We calculated the lattice parameter c, maximum zone-centre phonon frequency without LO shift, density and mean nearest-neighbour distance of 20 crystals of the NiAs type with PET-OMat-S as implemented in UPET, and the table that follows reports the values obtained.

| crystal | c (Å) | max. phonon at Γ, no LO shift (cm⁻¹) | density (g/cm³) | mean nearest-neighbour distance (Å) |
|---|---|---|---|---|
| NiB | 3.3872 | 1106 | 6.77 | 1.92 |
| CrN | 5.1216 | 646 | 6.67 | 2.03 |
| TiS | 6.5518 | 366 | 4.49 | 2.48 |
| CoTe | 5.3288 | 215 | 8.86 | 2.61 |
| FeTe | 5.0132 | 167 | 7.99 | 2.62 |
| CoBi | 5.3606 | 197 | 11.72 | 2.69 |
| MnSb | 5.4812 | 227 | 7.28 | 2.74 |
| CrSb | 5.9323 | 248 | 7.03 | 2.74 |
| PdSn | 5.5960 | 201 | 9.02 | 2.77 |
| TiSn | 6.9054 | 261 | 6.22 | 2.82 |
| PdTe | 5.7117 | 168 | 8.82 | 2.82 |
| PtBi | 5.5955 | 155 | 14.21 | 2.85 |
| AuSn | 5.5911 | 153 | 10.98 | 2.86 |
| TaSb | 5.8518 | 169 | 10.83 | 2.87 |
| PdBi | 5.8033 | 155 | 11.25 | 2.88 |
| TiBi | 6.1147 | 207 | 8.78 | 2.91 |
| AuPb | 5.8929 | 102 | 12.62 | 2.98 |
| PbS | 7.3202 | 234 | 7.24 | 3.02 |
| CaTe | 7.6704 | 240 | 4.19 | 3.22 |
| BaS | 7.8363 | 227 | 4.15 | 3.24 |

The lattice parameter c of BaS, 7.8363 Å, is the largest in the set, whereas that of NiB, 3.3872 Å, is the smallest. As a rule, though not without exceptions, the crystals with a larger lattice parameter c are also those with a larger mean nearest-neighbour distance.

Not all crystals follow the trend, as TiS and AuSn show. The lattice parameter c is larger for TiS (6.5518 Å versus 5.5911 Å), but the mean nearest-neighbour distance of TiS, 2.48 Å, is smaller than that of AuSn, 2.86 Å. In the results for CrSb and PtBi, the expected ordering is broken once more, as the mean nearest-neighbour distance of CrSb, 2.74 Å, is smaller than the 2.85 Å of PtBi, even though CrSb has the larger lattice parameter c, with 5.9323 Å compared with 5.5955 Å. The mean lattice parameter c amounts to 7.2361 Å among the 3 crystals that contain sulfur and to 5.6681 Å among the remaining ones.